**Comparing defect formation energy and maximum gap near the Fermi level across point defects in crystals that contain sulfur**

We calculated the defect formation energy and maximum gap near the Fermi level of 12 point defects in crystals that contain sulfur with PBEsol. The calculations were run in Quantum ESPRESSO 7.5. The results are in the table.

| crystal | crystal structure | defect | defect formation energy (eV) | max. gap near the Fermi level (eV) |
|---|---|---|---|---|
| Cd2SeS | R3m | S-on-Se antisite, cell of 28 atoms | -0.16 | 0.62 |
| BeSO4 | I-4 | Be interstitial, cell of 31 atoms | 0.15 | 4.53 |
| Zn2SeS | P3m1 | Se-on-S antisite, cell of 36 atoms | 0.31 | 1.49 |
| ZnHgS2 | P3m1 | S interstitial, cell of 37 atoms | 1.22 | 0.51 |
| KCSN | Pbcm | S vacancy, cell of 31 atoms | 1.40 | 3.99 |
| Pb6Te2Se3S | Pm | S-on-Pb antisite (site 2 of 6), cell of 24 atoms | 2.08 | 0.35 |
| Zn2Cd2SeS3 | Pm | S vacancy (site 1 of 3), cell of 31 atoms | 2.09 | 1.74 |
| Ge3Te2S | Cm | Te vacancy (site 2 of 2), cell of 23 atoms | 2.14 | 0.38 |
| Zn2TeS | R3m | S vacancy, cell of 27 atoms | 3.28 | 0.85 |
| ZnS | P6_3mc | S vacancy (site 1 of 4), cell of 47 atoms | 3.63 | 1.98 |
| Bi2SO2 | P-3m1 | Bi vacancy, cell of 29 atoms | 4.83 | 1.91 |
| AlGaIn2S6 | R3 | In vacancy (site 2 of 2), cell of 29 atoms | 4.98 | 0.95 |

- Looking at the maximum gap near the Fermi level and the defect formation energy together, we find no clear relation between them.
- 3 crystals in the table contain tellurium. Their mean maximum gap near the Fermi level is 0.53 eV. The other crystals have a mean maximum gap near the Fermi level of 1.97 eV.
- The maximum gap near the Fermi level is largest for the Be interstitial in BeSO4, at 4.53 eV. It is smallest for the S-on-Pb antisite in Pb6Te2Se3S, at 0.35 eV.

We only look at neutral defects. Their energies refer to exchange of atoms with the pure elements.